Listed here are 15 crystals that contain bromine with their net spin moment per atom and density, as calculated with rev-vdW-DF2 in VASP. Unlike the other columns, the mean atomic mass comes from the formula and not from any calculation.

| crystal | net moment per atom (μB) | mean atomic mass (u) | density (g/cm³) |
|---|---|---|---|
| TiMnIr2Br12 (C2) | 0.3 | 90.4 | 5.5 |
| TiIrBr6 (C2/c) | 0.1 | 89.9 | 5.6 |
| NiBr3 (R-3) | 0.2 | 74.6 | 5.1 |
| VFeBr6 (R3) | 0.8 | 73.3 | 4.6 |
| VBr3 (R-3) | 0.5 | 72.7 | 4.6 |
| FeNiBr4 (C2/m) | 1.0 | 72.4 | 5.0 |
| TiBr3 (R-3) | 0.2 | 71.9 | 4.5 |
| MnBr2 (R-3m) | 1.7 | 71.6 | 4.5 |
| Cu2Br2O (Pmmm) | 0.2 | 60.6 | 4.7 |
| Mn2As3P2Br2Cl (Cm) | 0.9 | 59.2 | 4.4 |
| CrCoS2Br2 (Pmm2) | 0.5 | 55.8 | 4.5 |
| Fe2PBr (P3m1) | 0.0 | 55.6 | 4.9 |
| Ni2BrCl3 (C2/m) | 0.7 | 50.6 | 4.1 |
| Co3BrCl5 (Cm) | 1.0 | 48.2 | 3.9 |
| CoNi2BrCl5 (Cm) | 0.8 | 48.2 | 3.9 |

Among the crystals that contain chlorine, 4 in all, the density averages 4.1 g/cm³. The remaining crystals average 4.9 g/cm³. A higher density mostly goes with a higher mean atomic mass in this table. The mean atomic mass of Fe2PBr is lower than that of TiBr3 (55.6 u against 71.9 u), even though Fe2PBr has the higher density (4.9 g/cm³ against 4.5 g/cm³). The lower density of TiBr3 comes from its larger volume per atom, 26.810 Å³ compared with 18.776 Å³ for Fe2PBr, which outweighs the heavier atoms. I cannot tell from these calculations whether every one of these crystals can be made. Some are known only on paper.